Calculated values of the density of states near the Fermi level, change in volume per atom and distance to the site's neighbours are given below for 15 point defects in crystals that contain tin. They were obtained with PBEsol, using GPAW.

```
crystal    crystal structure                                              defect  DOS within 0.4 eV of the Fermi level (states/eV per atom)  change in volume (%)  mean distance to neighbours (Å)
Ag3Au3Sn2              P-6m2                          Bi-doped, cell of 24 atoms                                                       0.28                  1.51                            3.040
SiGeSn                  P3m1                          Bi-doped, cell of 24 atoms                                                       0.14                  3.07                            2.809
CuAuSn2                 P3m1                                            5.56% In                                                       0.32                 -0.31                            2.736
Cu3AuSn4               P-3m1                                              25% Ge                                                       0.33                 -3.90                            2.687
Si4Ge5Sn                 R3m                          Sb-doped, cell of 30 atoms                                                       0.15                  2.06                            2.658
GeSn             zinc blende                                             12.5% P                                                       0.17                  0.16                            2.649
Ge2Sn                   P3m1                          In-doped, cell of 24 atoms                                                       0.14                  1.36                            2.613
SiSn                    P3m1                                              25% Al                                                       0.22                  2.05                            2.608
SiGe2Sn               P6_3mc  12.5% Nb, +0.8% biaxial strain in the (0001) plane                                                       0.19                  0.12                            2.515
Ge3Sn                  P-4m2                                            8.33% Al                                                       0.20                  0.24                            2.480
Si3Ge4Sn                P3m1                          Al-doped, cell of 32 atoms                                                       0.09                 -1.32                            2.436
Hf2SnC              P6_3/mmc                                               25% Y                                                       0.33                  5.74                            2.425
Ge6SnC                  P3m1                          Sb-doped, cell of 32 atoms                                                       0.13                  0.48                            2.369
Nb2SnC              P6_3/mmc                           P-doped, cell of 32 atoms                                                       0.51                  2.42                            2.359
Si2GeSnC2               P3m1                                            12.5% As                                                       0.16                 -0.88                            2.012
```

At one end of the range lies P-doped Nb2SnC, with a density of states near the Fermi level of 0.51 states/eV per atom, and at the other end lies Al-doped Si3Ge4Sn, with a density of states near the Fermi level of 0.09 states/eV per atom. When the entries are compared, no systematic connection is found between the density of states near the Fermi level and the change in volume per atom. When the 9 crystals that contain germanium are taken separately, their densities of states near the Fermi level average 0.15 states/eV per atom. The other crystals average 0.33 states/eV per atom.